### Computed volume per atom and density of crystals that contain ruthenium

For 9 crystals that contain ruthenium I calculated the volume per atom and density with r2SCAN, running the calculations in GPAW. The results are in the table that follows.

| crystal | volume per atom (Å³) | density (g/cm³) |
|---|---|---|
| TaCoIrRu (Pmmm) | 13.819 | 16.0 |
| GaRu2P (P2_1) | 13.726 | 9.2 |
| Ba2TiRuO6 (Fm-3m) | 12.810 | 6.7 |
| Ru3W (Cu3Au type) | 14.144 | 14.3 |
| IrRu3O8 (Cmmm) | 10.391 | 8.3 |
| AgPtRu2 (P3m1) | 14.885 | 14.1 |
| RuMo (P-3m1) | 14.738 | 11.1 |
| NiRuSi (half-Heusler) | 13.710 | 7.6 |
| La3Ru8B6 (Fmmm) | 14.055 | 9.0 |

The volume per atom ranges from 10.391 Å³ for IrRu3O8 to 14.885 Å³ for AgPtRu2. On the whole, the density is higher where the volume per atom is larger, though not in every case.

The tendency does not hold for RuMo and TaCoIrRu. The volume per atom of RuMo is 14.738 Å³ and that of TaCoIrRu is 13.819 Å³, but the density of RuMo, 11.1 g/cm³, is lower than the 16.0 g/cm³ of TaCoIrRu. Throughout, density means mean atomic mass over volume per atom. For masses in u and volumes in Å³, a factor of 1.6605 yields g/cm³. The volume per atom of Ru3W (14.144 Å³) is close to that of La3Ru8B6 (14.055 Å³). Their densities, however, differ clearly, at 14.3 g/cm³ and 9.0 g/cm³.